### Computed values of density of states near the Fermi level, formation energy and volume per atom for crystals that contain phosphorus

We start with 9 crystals that contain phosphorus. Their density of states near the Fermi level, formation energy and volume per atom were calculated with PBE in VASP 6.6.1, and the table shows the results.

```
crystal              DOS within 0.2 eV of the Fermi level (states/eV per atom)  formation energy (eV/atom)  volume per atom (Å³)
Ru2P (antifluorite)                                                        1.3                       -0.31                  14.2
Ca2SbPSe6 (Fm-3m)                                                          0.7                       -0.46                  26.7
GeSb2P2I2 (R3m)                                                            0.6                        0.09                  27.6
CaFeCoP2 (I-4m2)                                                           0.5                       -0.86                  14.3
AlSb2P3 (P-3m1)                                                            0.3                        0.01                  20.3
ScRuP (P-62m)                                                              0.3                       -1.19                  15.0
CaTaPd4P4 (C2/m)                                                           0.3                       -0.54                  16.8
In3BiAs3P (Amm2)                                                           0.2                       -0.06                  31.0
ZrHf4PC4 (R3m)                                                             0.1                       -1.05                  13.7
```

The formation energy ranges from -1.19 eV/atom for ScRuP up to 0.09 eV/atom for GeSb2P2I2. Crystals with a higher formation energy tend to have a larger volume per atom as well, although the trend is not strict. Look at Ru2P and ScRuP to see that the rule is not strict: Ru2P has a higher formation energy (-0.31 eV/atom against -1.19 eV/atom), but a smaller volume per atom (14.2 Å³ against 15.0 Å³).